## Density, shear modulus and minimum optical phonon frequency across crystals of space group Cm that contain nitrogen

This page lists the density, shear modulus and minimum optical phonon frequency of 9 crystals of space group Cm that contain nitrogen. I calculated all values with PET-MAD-S 1.6 in UPET.

```
crystal	density (g/cm³)	shear modulus (GPa)	min. optical phonon at Γ (cm⁻¹)
Sc5GaN6	4.039	65.30	72.54
ZrTa2Nb3N6	10.398	180.11	133.13
AlGa5N6	5.674	113.11	125.73
Ga6PN5	5.693	89.15	103.77
Ga6SbN5	6.200	61.28	66.80
Zr3Ti3C2N4	6.192	163.94	154.69
In6PN5	6.435	46.59	62.08
Zr5HfN6	8.328	168.24	140.44
TiNbCN	6.599	154.65	133.41
```

Of all entries, Zr3Ti3C2N4 has the highest minimum optical phonon frequency, at 154.69 cm⁻¹, and In6PN5 has the lowest, at 62.08 cm⁻¹. As a rule, the higher the shear modulus, the higher the minimum optical phonon frequency, although the trend is not strict. One case against the trend: for ZrTa2Nb3N6 the shear modulus is 180.11 GPa and the minimum optical phonon frequency is 133.13 cm⁻¹, for Zr3Ti3C2N4 the shear modulus is 163.94 GPa and the minimum optical phonon frequency is 154.69 cm⁻¹. The higher shear modulus here comes with the lower minimum optical phonon frequency. Mean minimum optical phonon frequency: 142.75 cm⁻¹ for the 3 crystals that contain zirconium, 94.06 cm⁻¹ for all others.